Using VASP at the r2SCAN level, the degree of spin polarisation near the Fermi level and maximum atomic spin moment were obtained for 7 crystals that contain nickel. They are listed below. Before these calculations, the structures were relaxed with PBE. The mean atomic mass is fixed by the formula and is not an output of the calculations.

| crystal | structure | mean atomic mass (u) | degree of spin polarisation (%) | max. spin moment of an atom (μB) |
|---|---|---|---|---|
| Ni3Pd | Fm-3m | 70.62 | 74.62 | 0.8 |
| FeNiO3 | R-3 | 32.51 | 99.98 | 3.4 |
| MnFe3Co2Ni2 | Fmmm | 57.22 | 59.46 | 3.6 |
| FeNi2Ir | Pmm2 | 91.36 | 2.94 | 3.2 |
| MnFe4Ni3Pt2 | P4mm | 84.46 | 56.90 | 3.8 |
| Mn5NiGeSn | Amm2 | 65.59 | 34.32 | 3.3 |
| NiPt2RuSi4 | Pm | 82.78 | 5.37 | 0.3 |

On the whole, the mean atomic mass is lower where the degree of spin polarisation near the Fermi level is higher. Compare Ni3Pd with MnFe3Co2Ni2: the degree of spin polarisation near the Fermi level is 74.62 % and 59.46 % respectively, so Ni3Pd has the higher degree of spin polarisation near the Fermi level, yet its mean atomic mass is higher (70.62 u against 57.22 u).